# Computed values for crystals that contain gallium: volume per atom, formation energy and Young's modulus

For 17 crystals that contain gallium I ran SevenNet-l3i5 calculations in SevenNet 0.13.0. The table shows the resulting volume per atom, formation energy and Young's modulus. The mean atomic mass column comes straight from the chemical formula, not from the calculations.

```
crystal,mean atomic mass (u),volume per atom (Å³),formation energy (eV/atom),Young's modulus (GPa)
Ga4BiSb3 (P-4m2),107,30.550,-0.09,39.4
AlGaIn2Sb4 (R3m),102,33.401,-0.12,38.5
AlGaIn2Sb4 (Pmm2),102,33.151,-0.13,39.2
Al2Ga2InSb4As (Cm),87,29.854,-0.18,48.3
AlGa2BAs2N2 (Pc),44,14.982,-0.21,72.2
AlGaIn3P3N2 (Cm),56,18.983,-0.21,82.8
GaIn5As5P (Cm),87,28.102,-0.25,63.8
GaIn2As2P (Cm),80,26.552,-0.29,75.2
Ga2Cd3Pt3 (Pmm2),133,18.855,-0.29,43.5
GaInTeSe (P2/m),98,27.055,-0.31,43.5
YGaTl (P-62m),121,24.145,-0.41,32.8
Sc2AlGaAs4 (Amm2),61,26.570,-0.57,19.0
YAlGa4N6 (Cm),40,12.488,-0.79,182.2
Y2GaN3 (P3m1),48,16.265,-1.06,54.1
AlGaO3 (cubic perovskite),29,9.839,-1.55,126.3
AlGa2InO6 (Pm),38,11.483,-2.00,139.2
LaGa3B4O12 (R32),29,10.245,-2.37,144.5
```

I see a tendency for a higher Young's modulus to come with a lower mean atomic mass, with a few entries that don't follow it. One case that doesn't fit is Ga2Cd3Pt3 compared with Sc2AlGaAs4. The Young's modulus of Ga2Cd3Pt3 is 43.5 GPa and that of Sc2AlGaAs4 is 19.0 GPa, but the mean atomic mass of Ga2Cd3Pt3 (133 u) is higher than the 61 u of Sc2AlGaAs4. Calculations of this kind don't tell you whether all of these crystals can actually be made, and some of them exist only on paper.